## Results for germanium-doped crystals: substitution energy, density of states near the Fermi level, change in volume per atom and distance to the site's neighbours

Below are the substitution energy, density of states near the Fermi level, change in volume per atom and distance to the site's neighbours of 17 germanium-doped crystals, all calculated with r2SCAN in VASP 6.6.1.

| crystal | crystal structure | defect | substitution energy (eV) | DOS within 0.4 eV of the Fermi level (states/eV per atom) | change in volume (%) | mean distance to neighbours (Å) |
|---|---|---|---|---|---|---|
| Ti2GaAs3 | P-6m2 | Ge-doped, cell of 24 atoms | 0.52 | 0.5 | -5.493 | 2.5486 |
| Ti2SbP | P6_3/mmc | Ge-doped, cell of 32 atoms | 0.46 | 0.5 | -1.118 | 2.7140 |
| CaAl2 | cubic Laves | Ge-doped, cell of 24 atoms | -0.24 | 0.4 | -0.563 | 2.8566 |
| Al4PN3 | P3m1 | Ge-doped, cell of 32 atoms | 1.81 | 0.1 | -0.100 | 2.3632 |
| GaIn2Te2Se | P3m1 | Ge-doped, cell of 24 atoms | 0.53 | 0.4 | 0.031 | 2.9642 |
| Hf2GaSb3 | P-4m2 | Ge-doped, cell of 24 atoms | 0.07 | 0.3 | 0.085 | 2.8741 |
| AlNi | CsCl type | Ge-doped, cell of 32 atoms | 1.16 | 0.4 | 0.147 | 2.4618 |
| La3Si2 | P4/mbm | Ge-doped, cell of 30 atoms | -0.37 | 0.9 | 0.160 | 2.5238 |
| GaInTe2 | R-3m | Ge-doped, cell of 28 atoms | 0.50 | 0.4 | 0.411 | 2.9952 |
| Al3Cu2 | I4/mmm | Ge-doped, cell of 25 atoms | 0.58 | 0.3 | 0.491 | 2.7881 |
| TaSi2 | P6_222 | Ge-doped, cell of 27 atoms | 0.49 | 0.3 | 0.612 | 2.8658 |
| YRu2Si2 | I4/mmm | Ge-doped, cell of 25 atoms | 0.62 | 0.5 | 0.641 | 2.4537 |
| YIr2Si2 | I4/mmm | Ge-doped, cell of 25 atoms | 0.80 | 0.3 | 0.657 | 2.4674 |
| MnCo2Si | Heusler | Ge-doped, cell of 32 atoms | 0.86 | 0.3 | 0.667 | 2.4521 |
| CoNiSi4 | R-3m | Ge-doped, cell of 24 atoms | 0.77 | 0.2 | 0.968 | 2.5437 |
| Sr2Sc2As2C | P-6m2 | Ge-doped, cell of 28 atoms | -1.66 | 0.3 | 4.830 | 2.7151 |
| Hf2TiCN2 | P3m1 | Ge-doped, cell of 24 atoms | 4.09 | 0.3 | 5.204 | 2.4305 |

Looking at substitution energy, Ge-doped Hf2TiCN2 comes out highest at 4.09 eV and Ge-doped Sr2Sc2As2C lowest at -1.66 eV. There is a tendency for a higher substitution energy to come with a smaller distance to the site's neighbours.

Compare Ge-doped GaIn2Te2Se with Ge-doped La3Si2. The substitution energy of Ge-doped GaIn2Te2Se is higher (0.53 eV against -0.37 eV), and still its distance to the site's neighbours of 2.9642 Å is larger than that of Ge-doped La3Si2, which is 2.5238 Å. Likewise, Ge-doped GaInTe2 has a higher substitution energy than Ge-doped Sr2Sc2As2C, 0.50 eV against -1.66 eV, but a larger distance to the site's neighbours, 2.9952 Å against 2.7151 Å. On average, the substitution energy is 1.69 eV for the 3 crystals that contain titanium and 0.42 eV for the others.

All defects here are neutral. Their energies refer to atoms exchanged with the pure elements.